Computed Drude plasma energy, c-axis product of resistivity and mean free path, degree of spin polarisation near the Fermi level and maximum atomic spin moment for crystals of space group I-4m2

This table covers 13 crystals of space group I-4m2. For each it gives Drude plasma energy, c-axis product of resistivity and mean free path, degree of spin polarisation near the Fermi level and maximum atomic spin moment, as calculated with PBEsol using VASP 6.6.1.

```
crystal	Drude plasma energy (eV)	c-axis product of resistivity and mean free path (×10⁻¹⁶ Ω m²)	degree of spin polarisation (%)	max. spin moment of an atom (μB)
FeCoPt2	5.000	7.9	48.68	2.88
FeCoNi2	5.763	6.5	67.01	2.58
Fe2CoNi	5.570	8.0	45.19	2.53
CoNiPt2	5.330	8.2	52.37	1.83
CoCuPt2	4.711	11.5	47.88	1.78
CoNiCu2	5.818	7.7	72.23	1.52
AlCoNiRu	4.444	9.7	29.07	1.25
AlCoNiRh	4.854	9.4	46.45	1.23
Ni2PdPt	5.498	7.5	63.14	0.74
AlCoNiCu	4.226	8.3	62.23	0.68
Cu2AgRu	2.872	13.2	39.23	0.66
Ni2AuPd	5.386	6.9	75.64	0.62
ZrCoNiSi2	4.522	7.7	9.85	0.35
```

The c-axis product of resistivity and mean free path and the Drude plasma energy tend to run opposite. A larger c-axis product of resistivity and mean free path usually comes with a lower Drude plasma energy. One exception is CoNiPt2 against ZrCoNiSi2. CoNiPt2 has the larger c-axis product of resistivity and mean free path (8.2 ×10⁻¹⁶ Ω m² against 7.7 ×10⁻¹⁶ Ω m²), but its Drude plasma energy is higher: 5.330 eV against 4.522 eV. The Drude plasma energy is highest for CoNiCu2 (5.818 eV) and lowest for Cu2AgRu (2.872 eV). The mean Drude plasma energy is 5.141 eV for the 10 crystals that contain nickel and 4.194 eV for the rest.